Calculated maximum lasting d-shell moment and maximum instantaneous d-shell moment for crystals of two elements

We calculated the maximum lasting d-shell moment and maximum instantaneous d-shell moment of 12 crystals of two elements with PBEsol+DMFT. The runs were done in w2dynamics. The table below collects the results. The geometries come from an earlier relaxation with PBEsol. The DMFT results are for the paramagnetic state at 600 K. The mean atomic mass column requires no calculation. The formula alone determines it.

| crystal | structure | max. lasting moment of a d shell (μB) | mean atomic mass (u) | max. instantaneous moment of a d shell (μB) |
|---|---|---|---|---|
| MnN | I4/mmm | 3.287 | 34 | 3.54 |
| MnCo | CsCl type | 3.136 | 57 | 3.39 |
| Mn3Ga4 | Immm | 2.977 | 63 | 3.26 |
| Mn3Si | Fm-3m | 2.217 | 48 | 2.70 |
| Mn2Ir7 | P-31m | 1.842 | 162 | 2.66 |
| AlFe7 | I4/mmm | 2.210 | 52 | 2.54 |
| Mn3N | P-6m2 | 0.329 | 45 | 2.12 |
| CoPt3 | Cu3Au type | 1.673 | 161 | 1.94 |
| VC | Cmcm | 0.078 | 31 | 1.75 |
| CoNi4 | C2/m | 1.141 | 59 | 1.71 |
| Co3Pt | Cu3Au type | 0.904 | 93 | 1.67 |
| RuSn | P6/mmm | 0.367 | 110 | 1.50 |

MnN has the largest maximum lasting d-shell moment in the table, at 3.287 μB. VC has the smallest, at 0.078 μB. A larger maximum lasting d-shell moment usually goes with a larger maximum instantaneous d-shell moment in this set. CoNi4 and Mn3N run against this trend. CoNi4 has the larger maximum lasting d-shell moment (1.141 μB against 0.329 μB). Yet its maximum instantaneous d-shell moment is smaller (1.71 μB against 2.12 μB). Co3Pt and VC form one more exception. The larger maximum lasting d-shell moment belongs to Co3Pt (0.904 μB, compared with 0.078 μB for VC). The maximum instantaneous d-shell moment of Co3Pt, at 1.67 μB, is smaller than the 1.75 μB found for VC. Averaged over the 6 crystals that contain manganese, the maximum lasting d-shell moment is 2.298 μB. The other crystals give a mean of 1.062 μB.